The volume per atom, elastic constant C13, elastic constant C44 and elastic constant C33 of 8 crystals of space group P3m1 that contain selenium in this table come from PBEsol calculations in GPAW.

```
crystal     volume per atom (Å³)  C13 (GPa)  C44 (GPa)  C33 (GPa)
ZnHgSe2                   25.520         40         17      105.9
Hg2SeS                    27.282         40         12       86.7
Ge2SnSe2S                 22.412         33         41       58.3
Cd2Hg2SeS3                25.939         42         14       90.2
Mg2HgTe2Se                31.236         27         11       62.4
Zn3BeSeS3                 18.748         45         31      161.6
Cd2TeSe                   30.878         33         12       77.1
Zn4TeSeS2                 22.021         39         23      129.1
```

Mg2HgTe2Se has the largest volume per atom in the table, 31.236 Å³, and Zn3BeSeS3 the smallest, 18.748 Å³. Where the elastic constant C44 is higher, the volume per atom is usually smaller.

The trend fails for Ge2SnSe2S against Zn3BeSeS3. Elastic constant C44: 41 GPa and 31 GPa. Volume per atom: 22.412 Å³ and 18.748 Å³. So Ge2SnSe2S has the higher elastic constant C44, yet its volume per atom is larger. Among the 5 crystals that contain sulfur, the mean volume per atom is 23.280 Å³. Among the others it is 29.211 Å³.